# Table of Young's modulus, Debye temperature, Poisson's ratio and formation energy for crystals that contain lithium

Below are Young's modulus, Debye temperature, Poisson's ratio and formation energy of 11 crystals that contain lithium. All values were calculated with AM05 using SIESTA.

\begin{tabular}{lrrrrr}
\hline
crystal & structure & Young's modulus (GPa) & elastic Debye temperature (K) & Poisson's ratio & formation energy (eV/atom) \\
\hline
LiBiF6 & R-3 & 50 & 273.33 & 0.272 & -2.1961 \\
Li2TaSbO6 & R-3 & 240 & 585.64 & 0.223 & -2.1100 \\
Na3Li2Cl5 & C2/m & 39 & 332.16 & 0.235 & -1.8875 \\
LiAl5S8 & F-43m & 101 & 490.09 & 0.283 & -1.1072 \\
LiBiCl6 & R-3 & 18 & 156.97 & 0.329 & -0.9305 \\
LiLaCdP2 & Pmmm & 104 & 337.59 & 0.255 & -0.7887 \\
LiLaCdSb2 & Pmmm & 70 & 230.07 & 0.280 & -0.5986 \\
LiAlGe & half-Heusler & 124 & 503.60 & 0.159 & -0.2538 \\
LiAlSi & half-Heusler & 131 & 673.88 & 0.169 & -0.1612 \\
LiAlSn & half-Heusler & 83 & 351.20 & 0.203 & -0.1394 \\
LiLa3 & Cu3Au type & 23 & 129.67 & 0.363 & 0.1564 \\
\hline
\end{tabular}

Knowing the formation energy of an entry says little about its Poisson's ratio in this table. Of all entries, LiLa3 reaches the highest formation energy (0.1564 eV/atom), while LiBiF6 has the lowest (-2.1961 eV/atom).